On the density, mean nearest-neighbour distance and minimum direct gap of crystals of four elements

Here we turn to 15 crystals of four elements. Their density, mean nearest-neighbour distance and minimum direct gap, as listed in the table, come from calculations with PBE performed in Quantum ESPRESSO 7.5. Only the mean atomic mass is independent of the calculations. It is obtained from the formula of each crystal.

\begin{tabular}{lrrrrr}
\hline
crystal & structure & density (g/cm³) & mean atomic mass (u) & mean nearest-neighbour distance (Å) & minimum direct gap (eV) \\
\hline
LuSc3AlN5 & R3m & 6.02 & 41 & 2.2250 & 1.249 \\
RbKHgO2 & I4mm & 4.91 & 71 & 2.2857 & 2.158 \\
LiZr2AlO6 & Pmm2 & 3.95 & 31 & 1.9838 & 2.471 \\
MgTi2ZnO6 & R3 & 4.42 & 28 & 1.8992 & 3.305 \\
KAgN2O4 & Cm & 2.60 & 30 & 1.5649 & 2.175 \\
Sr2ZrHfO6 & P4/mcc & 6.38 & 54 & 2.2008 & 3.949 \\
Y2HfTiO7 & Cm & 4.93 & 47 & 1.9564 & 4.349 \\
SrSc2ZrO6 & R32 & 4.66 & 36 & 2.0547 & 3.150 \\
Sr2ZrHfO6 & Pmm2 & 6.21 & 54 & 2.1879 & 3.901 \\
BaHfNCl & R3m & 7.42 & 91 & 2.5278 & 0.164 \\
ScTaPd2Ge2 & R3m & 8.64 & 97 & 2.5946 & 1.227 \\
Zn2Ge2AsP3 & C2 & 4.35 & 55 & 2.3769 & 0.868 \\
NaTi2BiO6 & C2/m & 4.46 & 42 & 1.9519 & 2.915 \\
Sr2ZrSi2O8 & P4bm & 3.88 & 35 & 1.8187 & 4.012 \\
LuAlGa2Se6 & R3 & 5.81 & 82 & 2.5641 & 0.339 \\
\hline
\end{tabular}

The density ranges from 2.60 g/cm³ for KAgN2O4 to 8.64 g/cm³ for ScTaPd2Ge2. A higher density generally goes along with a higher mean atomic mass in this table.

The tendency is not without exceptions. Thus LuSc3AlN5 has a higher density than Zn2Ge2AsP3 (6.02 g/cm³ against 4.35 g/cm³), yet its mean atomic mass is lower: 41 u compared with 55 u. Of the two, Zn2Ge2AsP3 has both the heavier atoms and the lower density. The volume per atom resolves this: 21.2 Å³ for Zn2Ge2AsP3, 11.2 Å³ for LuSc3AlN5. With density defined as mass over volume per atom, the larger room per atom in Zn2Ge2AsP3 accounts for the difference. Averaged over the 10 crystals that contain oxygen, the density is 4.64 g/cm³, whereas the others average 6.45 g/cm³. Volumes from PBE tend to be slightly larger than measured ones, which makes the densities slightly too low.